Computed band gaps of selected crystals that contain gallium

This file covers 12 crystals that contain gallium. Their band gaps are results of calculations with G0W0@PBE in VASP 6.6.1, not measured values. The crystal structures were relaxed beforehand with PBE. The mean atomic mass is determined by the formula and is therefore independent of the method used.

```
crystal      structure  band gap (eV)  mean atomic mass (u)
AlGa2P2N          Imm2          1.067                 40.40
Al2GaInN4           Pm          2.640                 36.82
AlGa3O6             R3          4.901                 33.21
GaInO3        P6_3/mmc          2.482                 46.51
AlGaIn2S6        P-6m2          0.894                 51.87
AlGa2SbP2        I-4m2          1.125                 58.36
Ga5InN6           P2/m          1.139                 45.62
AlGaSe3             Cc          2.342                 66.72
ScGa2InO6           Cm          3.323                 39.52
Al2Ga4Sb3P3         Cm          0.719                 65.92
Ga4P3N           P-4m2          1.039                 48.23
Y2AlGaO6           R-3          6.580                 37.05
```

Within the table, the band gap is largest for Y2AlGaO6, at 6.580 eV, and smallest for Al2Ga4Sb3P3, at 0.719 eV. A higher mean atomic mass goes, for most of the crystals, with a smaller band gap. One case that departs from this is AlGaSe3, whose mean atomic mass of 66.72 u exceeds the 48.23 u of Ga4P3N, while its band gap of 2.342 eV is larger than the 1.039 eV of Ga4P3N.